# Band gap, electron affinity and ionisation energy of films with (010) faces

The table lists band gap, electron affinity and ionisation energy for 15 films with (010) faces, all calculated at the HSE06 level with VASP 6.6.1. Before these calculations, all structures had been relaxed using PBEsol.

```
crystal,crystal structure,film,band gap (eV),electron affinity (eV),ionisation energy (eV)
Ge2TeS(010),Cm,10.0 Å,0.89,4.026,4.9
CrF2(010),P2_1/c,9.3 Å,1.58,3.224,4.8
ScAlN2(010),Pmmn,4.4 Å,2.77,1.715,4.5
ZnCd3Se3S(010),Cm,10.4 Å,2.55,3.819,6.4
SiGe3Cl(010),–,"13 Å, H-capped, Cl at the surface",0.97,5.263,6.2
V2O5(010),–,"12 Å, O at the surface",2.60,5.061,7.7
InBr(010),Cmcm,12.1 Å,1.56,2.883,4.4
Ru2Te3Se(010),–,"13 Å, Se at the surface",0.80,4.524,5.3
HfO2(010),P2_1/c,5.2 Å,3.10,1.739,4.8
Si4GeSn(010),Cm,"6.0 Å, H-capped",2.20,3.026,5.2
Ge2SnTe2Se(010),Cm,4.2 Å,1.08,3.709,4.8
Si2Ge3Sn(010),Cm,"4.0 Å, H-capped",2.75,2.635,5.4
Pb3TeSe2(010),P2_1/m,8.8 Å,1.45,3.627,5.1
TaVO5(010),P2_1/m,3.7 Å,3.28,4.644,7.9
Al6As5P(010),Cm,12.0 Å,1.68,4.183,5.9
```

At 5.263 eV, the electron affinity of SiGe3Cl(010) is the largest in the set, while ScAlN2(010) sits at the bottom with 1.715 eV. The ionisation energy mostly follows the electron affinity: the larger the one, the higher the other, with some exceptions. Not every pair fits. Ge2SnTe2Se(010) has 3.709 eV for the electron affinity and Si2Ge3Sn(010) has 2.635 eV, but the ionisation energy of Ge2SnTe2Se(010) (4.8 eV) is lower than that of Si2Ge3Sn(010) (5.4 eV).